Sheets that contain phosphorus: mean nearest-neighbour distance and band gap

Calculations with PBE in CP2K gave the mean nearest-neighbour distance and band gap of 15 sheets that contain phosphorus. The table shows the results.

| crystal | mean nearest-neighbour distance (Å) | band gap (eV) |
|---|---|---|
| P2O3 | 1.65 | 3.932 |
| Al3P2N | 1.97 | 1.899 |
| AlBP2 | 1.97 | 1.716 |
| GaP | 2.27 | 1.088 |
| BP | 1.85 | 0.919 |
| CoPS4 | 2.10 | 0.792 |
| P2Te2Se | 2.74 | 0.744 |
| TaNbIn2P4Br4 | 2.55 | 0.425 |
| TaNbIn2P4Cl4 | 2.49 | 0.423 |
| WPBr | 2.52 | 0.303 |
| Cr2AsPS8 | 2.18 | 0.220 |
| TaInPCl | 2.53 | 0.000 |
| ZrPbPBr | 2.70 | 0.000 |
| Fe2PCl | 2.35 | 0.000 |
| Ta4PSe | 2.67 | 0.000 |

The mean nearest-neighbour distance tends to fall as the band gap rises. When the band gap is larger, the mean nearest-neighbour distance is mostly smaller. An exception is P2Te2Se. Its band gap of 0.744 eV is larger than the 0.000 eV of Fe2PCl. Its mean nearest-neighbour distance of 2.74 Å is larger than the 2.35 Å of Fe2PCl.